## Table of birefringence, minimum direct gap and mean nearest-neighbour distance for crystals that contain aluminium

Listed here are 9 crystals that contain aluminium with their birefringence, minimum direct gap and mean nearest-neighbour distance. These are calculated values, obtained with PBE in VASP, not measurements.

```
crystal            birefringence, extraordinary less ordinary index  minimum direct gap (eV)  mean nearest-neighbour distance (Å)
CsAlO2 (Fd-3m)                                                0.000                    4.285                               2.1833
Al2InN3 (P-3m1)                                               0.115                    2.661                               2.1122
Sr2TaAlO6 (Fm-3m)                                             0.000                    3.598                               2.1080
LaScAl2O6 (R32)                                              -0.046                    3.778                               1.9773
CaHfAl2O6 (R32)                                              -0.011                    3.860                               1.9475
RbKAl2Ge2O8 (P3)                                             -0.012                    3.811                               1.9428
Ga3AlN4 (P3m1)                                                0.036                    2.143                               1.9417
YAl5N6 (R32)                                                  0.164                    2.148                               1.9349
NbAlSi2O8 (I-4m2)                                             0.082                    3.456                               1.6938
```

Broadly, the birefringence moves against the minimum direct gap: a larger minimum direct gap mostly goes with a lower birefringence. Compare CsAlO2 with LaScAl2O6: the minimum direct gap of CsAlO2 is larger (4.285 eV against 3.778 eV), while its birefringence is higher (0.000 against -0.046). This runs against the tendency.

The same departure from the tendency also appears for Al2InN3 and Ga3AlN4: the minimum direct gap of Al2InN3 is larger (2.661 eV versus 2.143 eV), but its birefringence is higher, at 0.115 compared with 0.036. Averaged over the 6 crystals that contain oxygen, the birefringence is 0.002, compared with 0.105 for the rest.